This table gives calculated lattice parameter a and band gap for 7 crystals with the Heusler structure. The calculations used optB86b-vdW and were run in VASP 6.6.1. The mean atomic mass is set by the formula alone, not by the calculations.

| crystal | a (Å) | mean atomic mass (u) | band gap (eV) |
|---|---|---|---|
| Al2RhOs | 5.9958 | 87 | 0.00 |
| Ba2AuSb | 8.1681 | 148 | 0.63 |
| Sr2AuSb | 7.8214 | 123 | 0.58 |
| NbAlFe2 | 5.8927 | 58 | 0.25 |
| Ca2AuSb | 7.4431 | 100 | 0.26 |
| LiIn2Pt | 6.5767 | 108 | 0.00 |
| MnGaPd2 | 6.1374 | 84 | 0.00 |

Crystals with a larger band gap tend to have a larger lattice parameter a as well. NbAlFe2 and LiIn2Pt are an exception. NbAlFe2 has a larger band gap than LiIn2Pt (0.25 eV and 0.00 eV), but a smaller lattice parameter a (5.8927 Å and 6.5767 Å).

The 3 crystals that contain antimony have a mean band gap of 0.49 eV, the rest one of 0.06 eV. Here is a series in which a single element moves down its group: Ca2AuSb 0.26 eV, Sr2AuSb 0.58 eV, Ba2AuSb 0.63 eV. The band gap goes up at every step.